# Computed values for crystals that contain lanthanum: elastic constant C12, maximum zone-centre phonon frequency without LO shift and elastic constant C13

Here is what I got for 9 crystals that contain lanthanum. The table lists their elastic constant C12, maximum zone-centre phonon frequency without LO shift and elastic constant C13, all calculated with PET-MAD-S 1.6 in UPET 0.3.1.

\begin{tabular}{lrrrr}
\hline
crystal & structure & C12 (GPa) & max. phonon at Γ, no LO shift (cm⁻¹) & C13 (GPa) \\
\hline
La2Br3Cl3 & P-6 & 19 & 235 & 28.61 \\
LaCuAsCl & R3m & 23 & 318 & 27.01 \\
La3AgIr8 & R3m & 140 & 232 & 121.64 \\
LaAg3B2 & P6/mmm & 89 & 444 & 91.49 \\
La2Pd2Bi & P4/mbm & 43 & 147 & 46.74 \\
LaIr3Pb2 & P6/mmm & 73 & 198 & 106.34 \\
LaH2F & P4/mmm & 5 & 1057 & -9.26 \\
La2CuPdSb4 & P-4m2 & 41 & 170 & 49.59 \\
SrLaBi & I4/mmm & 18 & 118 & 23.53 \\
\hline
\end{tabular}

I get the highest elastic constant C12 for La3AgIr8, 140 GPa, and the lowest elastic constant C12 for LaH2F, 5 GPa. As a rough trend, the entries with a higher elastic constant C12 also have a higher elastic constant C13. I'd point to LaCuAsCl and La2Br3Cl3 as one exception. The elastic constant C12 is 23 GPa for LaCuAsCl and 19 GPa for La2Br3Cl3, while the elastic constant C13 is 27.01 GPa for LaCuAsCl and 28.61 GPa for La2Br3Cl3, so the elastic constant C13 of LaCuAsCl is lower despite its higher elastic constant C12.